## Table: surface energy and mean nearest-neighbour distance for films with (110) faces

For 12 films with (110) faces, the surface energy and mean nearest-neighbour distance were computed with SevenNet-l3i5+D3(BJ) in SevenNet. The table shows them.

| crystal | crystal structure | film | surface energy (J/m²) | mean nearest-neighbour distance (Å) |
|---|---|---|---|---|
| TiO2(110) | I4_1/amd | 6.7 Å | 1.549 | 1.851 |
| Ta2O5(110) | Cmmm | 7.4 Å | 0.801 | 1.888 |
| SrCl2(110) | fluorite | 22.0 Å | 0.388 | 2.979 |
| RbBr(110) | rock salt | 14.9 Å | 0.263 | 3.430 |
| CdTe(110) | zinc blende | 7.0 Å | 0.367 | 2.804 |
| TaRhO4(110) | I4_1md | 4.7 Å | 1.334 | 1.923 |
| CaSe(110) | rock salt | 8.4 Å | 1.012 | 2.851 |
| AlSb(110) | zinc blende | 4.4 Å | 0.627 | 2.637 |
| NbBiTe4(110) | Imma | 8.5 Å | 0.327 | 2.776 |
| AlN(110) | zinc blende | 9.3 Å | 2.724 | 1.850 |
| InCuSe2(110) | I-42d | 4.2 Å | 0.475 | 2.439 |
| NaF(110) | rock salt | 13.1 Å | 0.887 | 2.279 |

As a tendency, a larger mean nearest-neighbour distance goes with a lower surface energy. Not every pair follows the tendency. CaSe(110) has a larger mean nearest-neighbour distance than InCuSe2(110) (2.851 Å against 2.439 Å), yet its surface energy of 1.012 J/m² is higher than the 0.475 J/m² of InCuSe2(110).